**Minimum direct gaps of crystals of space group Pm**

For 7 crystals of space group Pm, the table gives the minimum direct gaps as obtained from PBE+rVV10L calculations carried out with VASP 6.6.1. The geometries entering these calculations come from an earlier relaxation with PBE+D3(BJ). The mean atomic mass is simply obtained from the formula, whereas the other values come from the calculations.

\begin{tabular}{lrr}
\hline
crystal & minimum direct gap (eV) & mean atomic mass (u) \\
\hline
Bi3SbTe6 & 0.1 & 151.43 \\
Mo4Te5S3 & 0.9 & 93.17 \\
Mo4Te3Se2S3 & 0.9 & 85.06 \\
Mo4Te3S5 & 1.0 & 77.24 \\
WMo3Se3S5 & 1.2 & 72.41 \\
CdSnO2 & 0.9 & 65.78 \\
MgSnO2 & 1.9 & 43.75 \\
\hline
\end{tabular}

- The largest minimum direct gap in the table belongs to MgSnO2 (1.9 eV), the smallest to Bi3SbTe6 (0.1 eV).
- On the whole, the mean atomic mass is lower where the minimum direct gap is larger.
- Mo4Te3S5 and CdSnO2 go against this trend. Mo4Te3S5 has the larger minimum direct gap of the two (1.0 eV against 0.9 eV), yet its mean atomic mass, 77.24 u, is higher than that of CdSnO2, 65.78 u.
- Taking the 4 crystals that contain tellurium as one group and the rest as another, the mean minimum direct gap comes to 0.7 eV and 1.3 eV.